This table holds density, density of states near the Fermi level, lattice parameter c and lattice parameter b of 10 crystals of space group Pmmm that contain boron, each computed with PBE using GPAW 26.7.0.

| crystal | density (g/cm³) | DOS within 0.2 eV of the Fermi level (states/eV per atom) | c (Å) | b (Å) |
|---|---|---|---|---|
| ScNbB4 | 5.3 | 0.1 | 5.39 | 3.40 |
| InGeB4 | 5.7 | 0.3 | 5.38 | 4.00 |
| ScTaB4 | 7.9 | 0.1 | 5.38 | 3.39 |
| ZrAlB4 | 4.7 | 0.2 | 5.32 | 3.42 |
| ScVB4 | 4.4 | 0.2 | 5.29 | 3.28 |
| NbAlB4 | 5.1 | 0.2 | 5.28 | 3.30 |
| TaAlB4 | 7.8 | 0.2 | 5.27 | 3.32 |
| ScCrB4 | 4.5 | 0.2 | 5.24 | 3.29 |
| VAlB4 | 4.1 | 0.3 | 5.20 | 3.14 |
| VMnB4 | 5.3 | 0.4 | 5.16 | 3.00 |

The lattice parameter c spans 5.16 Å (VMnB4) to 5.39 Å (ScNbB4). The lattice parameter c and the lattice parameter b tend to rise together, with some exceptions. Not every pair follows this. For ScVB4 the lattice parameter c is 5.29 Å, for TaAlB4 it is 5.27 Å, yet the lattice parameter b of ScVB4, at 3.28 Å, is smaller than the 3.32 Å of TaAlB4. Going down the group in ScVB4 5.29 Å, ScNbB4 5.39 Å, ScTaB4 5.38 Å, the lattice parameter c does not move in one direction throughout.